This table holds the density of states near the Fermi level, degree of spin polarisation near the Fermi level and maximum atomic spin moment for 12 crystals that contain cobalt. None of it is measured: the numbers were computed with PBEsol, using SIESTA. We did not relax the structures again here. They come from an earlier relaxation with PBE. We list the mean atomic mass for reference only, since it comes from the formula and not from the calculations.

| crystal | DOS within 0.2 eV of the Fermi level (states/eV per atom) | degree of spin polarisation (%) | mean atomic mass (u) | max. spin moment of an atom (μB) |
|---|---|---|---|---|
| Co6WMo (P4/mmm) | 0.8 | 11.05 | 79.17 | 0.28 |
| Al2CoPtRu2 (P4mm) | 0.8 | 17.67 | 85.02 | 1.33 |
| InCoNi (P6_3/mmc) | 1.3 | 48.68 | 77.48 | 0.79 |
| BaCoCO2 (P4/mmm) | 0.7 | 49.21 | 48.05 | 0.83 |
| Fe4CoNi4Pt (Pm) | 0.8 | 54.30 | 71.22 | 2.79 |
| CoNi2Cu3 (Pmmm) | 0.8 | 55.04 | 61.16 | 1.72 |
| Fe3CoNi2 (P4/mmm) | 0.9 | 59.08 | 57.31 | 2.70 |
| CoNiPt2 (Cmmm) | 1.3 | 65.14 | 126.95 | 1.92 |
| MnFe3CoPd3 (Pmm2) | 0.9 | 67.18 | 75.08 | 3.61 |
| K2CoAgF6 (Fm-3m) | 1.0 | 70.79 | 35.90 | 2.75 |
| MnCo2Ge (Heusler) | 0.3 | 93.70 | 61.36 | 2.97 |
| MnCo2Si (Heusler) | 0.3 | 99.02 | 50.22 | 2.88 |

No crystal in the table has a degree of spin polarisation near the Fermi level above that of MnCo2Si (99.02 %) or below that of Co6WMo (11.05 %). There is a rough trend in the table: a larger maximum atomic spin moment mostly comes with a higher degree of spin polarisation near the Fermi level. For Fe4CoNi4Pt and CoNiPt2 the rule breaks down. The maximum atomic spin moment is 2.79 μB for Fe4CoNi4Pt and 1.92 μB for CoNiPt2, while the degree of spin polarisation near the Fermi level is 54.30 % for Fe4CoNi4Pt and 65.14 % for CoNiPt2, so the degree of spin polarisation near the Fermi level of Fe4CoNi4Pt is lower. Averaged over the 3 crystals that contain manganese, the degree of spin polarisation near the Fermi level is 86.63 %, compared with 47.88 % for the remaining ones.